For each of 9 crystals of space group R-3m, the table gives the volume per atom and density as calculated with HSE06 in VASP.

| crystal | volume per atom (Å³) | density (g/cm³) |
|---|---|---|
| AuIrSe2 | 22.25 | 10.208 |
| KN3 | 20.89 | 1.612 |
| AuIrS2 | 19.23 | 9.784 |
| Sn2SO3 | 16.47 | 5.335 |
| SrZrN2 | 14.46 | 5.938 |
| HgCN2 | 14.21 | 7.030 |
| CaHfN2 | 12.90 | 7.934 |
| ZnSnN2 | 11.16 | 7.893 |
| MgTiN2 | 9.66 | 4.304 |

The largest volume per atom belongs to AuIrSe2 and the smallest volume per atom to MgTiN2. The density does not follow the volume per atom in any clear way here. For reference, density is mean atomic mass divided by volume per atom, and with u and Å³ the conversion to g/cm³ is a factor of 1.6605. The 6 crystals that contain nitrogen have a mean volume per atom of 13.88 Å³, against 19.32 Å³ for the others.